Calculated with PET-OMat-S in UPET 0.3.1, the change in volume per atom and substitution energy of 10 point defects in crystals that contain silver are collected in the table below.

| crystal | crystal structure | defect | change in volume (%) | substitution energy (eV) |
|---|---|---|---|---|
| YAgF4 | R-3m | Ca-doped, cell of 24 atoms | −3.3 | 2.95 |
| GaAgO2 | Pna2_1 | Pb-doped, cell of 32 atoms | 3.3 | 2.94 |
| Mg2InAgTe4 | I-42m | Ge-doped, cell of 32 atoms | −0.5 | 1.21 |
| Mg2CuAgSb2 | R3m | Mn-doped, cell of 24 atoms | 0.5 | 0.52 |
| Al6CoAg3 | P3m1 | Cd-doped, cell of 30 atoms | 1.3 | 0.40 |
| NaSc2AgTe2Se2 | P4/mmm | Ni-doped, cell of 32 atoms | −1.5 | 0.17 |
| LaAgO2 | R-3m | Ce-doped, cell of 28 atoms | −1.3 | −0.37 |
| CdCuAgSnSe4 | I-4 | Cl-doped, cell of 40 atoms | 0.5 | −0.49 |
| Ag2O3 | Fdd2 | Pd-doped, cell of 30 atoms | −0.8 | −0.67 |
| CuAgHgSiSe4 | I-4 | Cd-doped, cell of 32 atoms | −0.2 | −0.81 |

The highest substitution energy in the table belongs to Ca-doped YAgF4 (2.95 eV), the lowest to Cd-doped CuAgHgSiSe4 (−0.81 eV). Between the substitution energy and the change in volume per atom, no clear relation can be seen in these results. With a substitution energy of 2.95 eV for Ca-doped YAgF4 and 2.94 eV for Pb-doped GaAgO2, the two are almost alike in this respect, while their changes in volume per atom of −3.3 % and 3.3 % differ clearly. Averaged over the 3 crystals that contain selenium, the substitution energy comes to −0.38 eV. For the others the mean is 1.00 eV.

Here every defect is neutral, and atoms are exchanged with the pure elements when the energies are computed.